The table below lists the maximum atomic spin moment and substitution energy of 9 point defects in crystals that contain nickel, all calculated with PBE in VASP 6.6.1.

| crystal | crystal structure | defect | max. spin moment of an atom (μB) | substitution energy (eV) |
|---|---|---|---|---|
| NiAg | R-3m | Zn-doped, cell of 32 atoms | 0.152 | −0.91 |
| Al3CoNiPt | C2/m | Au-doped, cell of 24 atoms | 0.509 | 1.54 |
| Ni3Pt2 | C2/m | Zn-doped, cell of 30 atoms | 0.712 | −0.67 |
| Ni | fcc | Fe-doped, cell of 27 atoms | 2.824 | −0.42 |
| FeNi6Pt | P4/mmm | Ir-doped, cell of 32 atoms | 2.890 | 0.46 |
| ZrNi5 | F-43m | Nb-doped, cell of 24 atoms | 0.037 | 0.70 |
| NiPd5 | P-3m1 | Cd-doped, cell of 24 atoms | 0.914 | −0.95 |
| NiSbO3 | R3 | F-doped, cell of 40 atoms | 1.441 | −0.35 |
| HfTiNi2O6 | R3 | Sb-doped, cell of 40 atoms | 1.527 | 0.61 |

For these crystals, knowing the substitution energy tells you little about the maximum atomic spin moment. The highest substitution energy in the table belongs to Au-doped Al3CoNiPt (1.54 eV), the lowest substitution energy to Cd-doped NiPd5 (−0.95 eV).

All defects here are neutral. Their energies assume that atoms are exchanged with the pure elements.